**Computed maximum shift of a host atom and density of states near the Fermi level across point defects in crystals that contain germanium**

We ran r2SCAN+D3(BJ) calculations in the unnamed code for 8 point defects in crystals that contain germanium, and the table shows the resulting maximum shift of a host atom and density of states near the Fermi level.

```
crystal       crystal structure                                                            defect  max. shift of a host atom (Å)  DOS within 0.4 eV of the Fermi level (states/eV per atom)
Si3Ge7C4                    R3m       Ge-on-Si antisite (next to 3 Ge and 1 Si), cell of 42 atoms                           0.04                                                       0.14
Zr2TaGe2                 P4/mbm                                      Zr vacancy, cell of 39 atoms                           0.21                                                       0.49
GeSeS                     P-3m1                                      Se vacancy, cell of 53 atoms                           0.23                                                       0.14
Li4MgHg2Ge                  R3m  Li vacancy (next to 3 Ge, 4 Hg, 4 Li and 3 Mg), cell of 31 atoms                           0.29                                                       0.24
Si4Ge3Sn4C5                  Pm                        Sn vacancy (site 1 of 4), cell of 31 atoms                           0.30                                                       0.17
SiGe2SnSe4S4                 Pm        Sn-on-S antisite (next to 2 Ge and 1 Si), cell of 24 atoms                           0.39                                                       0.21
Ge2Sn3                     R-3m                       Sn vacancy (next to 4 Sn), cell of 29 atoms                           0.61                                                       0.23
SiGeSn                     P3m1                       Ge vacancy (next to 4 Si), cell of 23 atoms                           2.14                                                       0.18
```

If you sort by maximum shift of a host atom, the Ge vacancy in SiGeSn comes out on top with 2.14 Å, while the Ge-on-Si antisite in Si3Ge7C4 sits at the bottom with 0.04 Å. For these crystals, density of states near the Fermi level and maximum shift of a host atom vary largely independently of each other. Grouping the rows helps here: the crystals that contain tin, 4 in all, have a mean maximum shift of a host atom of 0.86 Å, and the others have a mean of 0.19 Å.